We calculated the change in volume per atom and distance to the site's neighbours of 10 iron-doped crystals with MACE-MPA-0, using MACE 0.3.16. The results are collected in the table.

```json
[
  {"crystal": "GaF3", "crystal structure": "R-3c", "defect": "Fe-doped, cell of 32 atoms", "change in volume (%)": 3.4, "mean distance to neighbours (Å)": 1.955},
  {"crystal": "GaN", "crystal structure": "wurtzite", "defect": "Fe-doped, cell of 48 atoms", "change in volume (%)": 0.5, "mean distance to neighbours (Å)": 2.012},
  {"crystal": "Ba4LaRu3O12", "crystal structure": "C2/m", "defect": "Fe-doped, cell of 40 atoms", "change in volume (%)": -0.1, "mean distance to neighbours (Å)": 2.040},
  {"crystal": "NiO", "crystal structure": "R-3m", "defect": "Fe-doped, −3% biaxial strain in the (0001) plane, cell of 28 atoms", "change in volume (%)": 0.6, "mean distance to neighbours (Å)": 2.124},
  {"crystal": "ZrTiN2", "crystal structure": "R-3m", "defect": "Fe-doped, cell of 28 atoms", "change in volume (%)": 0.0, "mean distance to neighbours (Å)": 2.223},
  {"crystal": "Co2NiSi6", "crystal structure": "P-3m1", "defect": "Fe-doped, cell of 36 atoms", "change in volume (%)": 0.0, "mean distance to neighbours (Å)": 2.330},
  {"crystal": "Rb2Pd3Se4", "crystal structure": "Fddd", "defect": "Fe-doped, cell of 36 atoms", "change in volume (%)": -0.5, "mean distance to neighbours (Å)": 2.416},
  {"crystal": "Al3CoNiCu", "crystal structure": "Amm2", "defect": "Fe-doped, cell of 24 atoms", "change in volume (%)": -0.4, "mean distance to neighbours (Å)": 2.470},
  {"crystal": "Ga3In4As7", "crystal structure": "R3m", "defect": "Fe-doped, cell of 42 atoms", "change in volume (%)": -0.6, "mean distance to neighbours (Å)": 2.481},
  {"crystal": "Al8CoCuRu2", "crystal structure": "P4/mmm", "defect": "Fe-doped, cell of 48 atoms", "change in volume (%)": -0.8, "mean distance to neighbours (Å)": 2.497}
]
```

As a tendency, a larger distance to the site's neighbours went with a smaller change in volume per atom in this table. Fe-doped ZrTiN2 and Fe-doped Ba4LaRu3O12 went against the tendency. The distance to the site's neighbours was larger for Fe-doped ZrTiN2 (2.223 Å) than for Fe-doped Ba4LaRu3O12 (2.040 Å), while the change in volume per atom of Fe-doped ZrTiN2 (0.0 %) was larger than that of Fe-doped Ba4LaRu3O12 (-0.1 %). Fe-doped GaF3 came out with the largest change in volume per atom, 3.4 %, while Fe-doped Al8CoCuRu2 had the smallest change in volume per atom, -0.8 %.